# Sheets that contain sulfur and their calculated work function and maximum atomic spin moment

The table lists the work function and maximum atomic spin moment of 8 sheets that contain sulfur, as calculated with PBE+D3(BJ) in the unnamed plane-wave code.

```
crystal                  form  work function (eV)  max. spin moment of an atom (μB)
MnS2      parallel, S over Mn                 5.7                              2.65
Cr2MoS6              2 layers                 5.6                              1.30
NiPS3            single layer                 5.2                              1.24
MgTiP2S6             2 layers                 4.4                              1.10
HfVS4                2 layers                 5.8                              0.94
NbVSnS6          single layer                 5.8                              0.87
TiVSnS6          single layer                 5.9                              0.76
VSnS4                3 layers                 6.0                              0.71
```

The work function is mostly smaller where the maximum atomic spin moment is larger. An exception is formed by MnS2 and MgTiP2S6: the maximum atomic spin moment of MnS2 (2.65 μB) is larger than that of MgTiP2S6 (1.10 μB), yet its work function (5.7 eV) is larger than that of MgTiP2S6 (4.4 eV). The mean work function amounts to 5.9 eV among the 4 crystals that contain vanadium and to 5.2 eV among the rest. Of all entries, the work function is largest for VSnS4 (6.0 eV) and smallest for MgTiP2S6 (4.4 eV).